For 12 crystals that contain sulfur, we calculated the band gaps with vdW-DF-cx, using Quantum ESPRESSO. The results are collected in the table below. We did not relax the structures with the same method: that step was done with PBEsol. The mean atomic mass is listed for reference and follows from the formula, not from any calculation.

<table>
<tr><th>crystal</th><th>structure</th><th>band gap (eV)</th><th>mean atomic mass (u)</th></tr>
<tr><td>GaCu2BS4</td><td>I-4</td><td>1.78</td><td>41.98</td></tr>
<tr><td>BeCd2S3</td><td>P3m1</td><td>1.50</td><td>55.00</td></tr>
<tr><td>MgCd2S3</td><td>P3m1</td><td>1.50</td><td>57.55</td></tr>
<tr><td>BaZrS3</td><td>Pnma</td><td>0.94</td><td>64.95</td></tr>
<tr><td>MgTiBi2S6</td><td>R3</td><td>0.83</td><td>68.25</td></tr>
<tr><td>Zn2CdSe2S</td><td>P3m1</td><td>1.09</td><td>72.20</td></tr>
<tr><td>Cd5SeS4</td><td>Cm</td><td>0.81</td><td>76.93</td></tr>
<tr><td>ZnCd3Se3S</td><td>Amm2</td><td>0.46</td><td>83.95</td></tr>
<tr><td>MgPbSeS</td><td>R3m</td><td>0.75</td><td>85.63</td></tr>
<tr><td>AgBi2S3Cl</td><td>P2_1/m</td><td>0.58</td><td>93.92</td></tr>
<tr><td>CdPbS2</td><td>Pmmn</td><td>0.62</td><td>95.93</td></tr>
<tr><td>Hg5SeS4</td><td>Cm</td><td>0.00</td><td>121.02</td></tr>
</table>

Of all entries, GaCu2BS4 has the largest band gap (1.78 eV), while Hg5SeS4 has the smallest (0.00 eV). In most cases, the crystal with the larger band gap has the lower mean atomic mass. An example that does not fit is CdPbS2, whose band gap (0.62 eV) is larger than that of ZnCd3Se3S (0.46 eV), although its mean atomic mass (95.93 u) is higher than that of ZnCd3Se3S (83.95 u). Keep in mind that a calculation like this cannot tell whether each of these crystals can be made, and some are known only on paper.